# Data for crystals that contain oxygen: effective hole mass, minimum direct gap and effective electron mass

Calculations with AM05 in SIESTA were performed for 10 crystals that contain oxygen, and the resulting effective hole mass, minimum direct gap and effective electron mass are collected in the table below. Prior to these calculations, all structures were relaxed with r2SCAN. The mean atomic mass is included for reference. It is obtained from the formula, not from the calculations.

<table>
<tr><th>crystal</th><th>structure</th><th>hole mass (mₑ)</th><th>minimum direct gap (eV)</th><th>electron mass (mₑ)</th><th>mean atomic mass (u)</th></tr>
<tr><td>Ba3In2O6</td><td>I4/mmm</td><td>1.169</td><td>1.462</td><td>0.302</td><td>67</td></tr>
<tr><td>Mg2GeSnO6</td><td>Cc</td><td>4.591</td><td>2.296</td><td>0.356</td><td>34</td></tr>
<tr><td>BaHfSb2O8</td><td>P-3m1</td><td>2.391</td><td>2.664</td><td>0.429</td><td>57</td></tr>
<tr><td>Ba2TiSnO6</td><td>P4/mmm</td><td>1.080</td><td>2.760</td><td>0.386</td><td>54</td></tr>
<tr><td>La2ScAlO6</td><td>P-6m2</td><td>2.304</td><td>3.318</td><td>1.015</td><td>45</td></tr>
<tr><td>ZrO2</td><td>fluorite</td><td>0.700</td><td>3.697</td><td>0.759</td><td>41</td></tr>
<tr><td>LaScO3</td><td>P3m1</td><td>1.944</td><td>3.737</td><td>1.039</td><td>46</td></tr>
<tr><td>Lu2YSc3O9</td><td>P3m1</td><td>0.914</td><td>3.779</td><td>1.401</td><td>48</td></tr>
<tr><td>Ba2MgGe2O7</td><td>P-42_1m</td><td>6.809</td><td>3.927</td><td>0.400</td><td>46</td></tr>
<tr><td>WPbO4</td><td>P2_13</td><td>4.243</td><td>4.445</td><td>3.000</td><td>76</td></tr>
</table>

For most entries, a larger effective electron mass is accompanied by a larger minimum direct gap. La2ScAlO6 and Ba2MgGe2O7 run against this tendency. Although La2ScAlO6 has the larger effective electron mass (1.015 mₑ, compared with 0.400 mₑ for Ba2MgGe2O7), its minimum direct gap of 3.318 eV is smaller than the 3.927 eV of Ba2MgGe2O7.